# Calculated band gap, effective electron mass and effective hole mass for crystals that contain indium

The table lists 6 crystals that contain indium together with their band gap, effective electron mass and effective hole mass, as calculated with vdW-DF in SIESTA. All geometries come from an earlier relaxation with r2SCAN. We did not calculate the mean atomic mass. It is simply worked out from the formula.

<table>
<tr><th>crystal</th><th>mean atomic mass (u)</th><th>band gap (eV)</th><th>electron mass (mₑ)</th><th>hole mass (mₑ)</th></tr>
<tr><td>AlGaIn3As4P (Cm)</td><td>77.2</td><td>0.379</td><td>0.036</td><td>0.081</td></tr>
<tr><td>AlGa2In2As4P (Cm)</td><td>72.7</td><td>0.527</td><td>0.046</td><td>0.317</td></tr>
<tr><td>AlGa3InAs4P (Cm)</td><td>68.2</td><td>0.678</td><td>0.056</td><td>0.321</td></tr>
<tr><td>Ga2InAsP2 (Cm)</td><td>65.2</td><td>0.990</td><td>0.069</td><td>0.154</td></tr>
<tr><td>ScInO3 (R32)</td><td>41.6</td><td>3.112</td><td>0.374</td><td>1.469</td></tr>
<tr><td>Sc3AlInN5 (Imm2)</td><td>34.7</td><td>0.911</td><td>0.359</td><td>0.483</td></tr>
</table>

As a rough rule here, the larger the effective electron mass, the lower the mean atomic mass. Compare ScInO3 with Sc3AlInN5. The effective electron mass is larger for ScInO3 (0.374 mₑ against 0.359 mₑ), but the mean atomic mass of ScInO3 is higher (41.6 u against 34.7 u). At the top end of the effective electron mass column is ScInO3 (0.374 mₑ), and at the bottom end is AlGaIn3As4P (0.036 mₑ).

Not every crystal in this list is known to be makeable, and calculations like these cannot tell us. Some exist only on paper.